This table covers 7 crystals of space group I4_1/amd. The columns give density and mean nearest-neighbour distance, calculated with PET-OMat-S in UPET. The mean atomic mass is not a calculated result. It follows from the formula.

| crystal | density (g/cm³) | mean nearest-neighbour distance (Å) | mean atomic mass (u) |
|---|---|---|---|
| Pb | 10.357 | 3.25 | 207.20 |
| HfO2 | 8.237 | 2.07 | 70.16 |
| BaCu2O2 | 5.783 | 2.01 | 59.28 |
| ZrO2 | 4.674 | 2.08 | 41.07 |
| SnSiO4 | 5.307 | 1.72 | 35.13 |
| TiO2 | 3.771 | 1.95 | 26.62 |
| ScPO4 | 3.587 | 1.66 | 23.32 |

Crystals with a higher mean atomic mass mostly have a larger mean nearest-neighbour distance as well. HfO2 and ZrO2 break the trend. The mean atomic mass is higher for HfO2 (70.16 u) than for ZrO2 (41.07 u). The mean nearest-neighbour distance is smaller for HfO2 (2.07 Å) than for ZrO2 (2.08 Å). The series TiO2 1.95 Å, ZrO2 2.08 Å, HfO2 2.07 Å replaces one element by the next one down its group. The mean nearest-neighbour distance neither rises nor falls all the way.